Table of minimum direct gap, ionisation energy and electron affinity for 7 films that contain aluminium. The calculations were done in CP2K with optB88-vdW. The structures used here were relaxed with r2SCAN first.

| crystal | crystal structure | film | minimum direct gap (eV) | ionisation energy (eV) | electron affinity (eV) |
|---|---|---|---|---|---|
| AlGa3As2P2(010) | Cm | 3.9 Å | 2.1 | 5.712 | 3.86 |
| Al3In2P5(11-20) | R3m | 8.0 Å | 1.7 | 5.745 | 4.24 |
| Al2GaAsP2(11-20) | P3m1 | 7.8 Å | 1.6 | 5.694 | 4.31 |
| Al4GaAs5(010) | Cm | 8.0 Å | 1.6 | 5.494 | 4.21 |
| Sc3AlN4(11-20) | R-3m | 6.2 Å | 1.5 | 4.044 | 2.82 |
| Al4PN3(11-20) | P3m1 | 8.2 Å | 1.1 | 4.724 | 3.60 |
| AlGa2SbAs2(100) | I-4m2 | 4.1 Å | 1.1 | 5.017 | 3.96 |

Roughly speaking, ionisation energy follows minimum direct gap: a larger minimum direct gap mostly goes with a higher ionisation energy. Sc3AlN4(11-20) and AlGa2SbAs2(100) don't fit this. The minimum direct gap of Sc3AlN4(11-20) is larger (1.5 eV vs. 1.1 eV), but its ionisation energy of 4.044 eV is lower than the 5.017 eV of AlGa2SbAs2(100).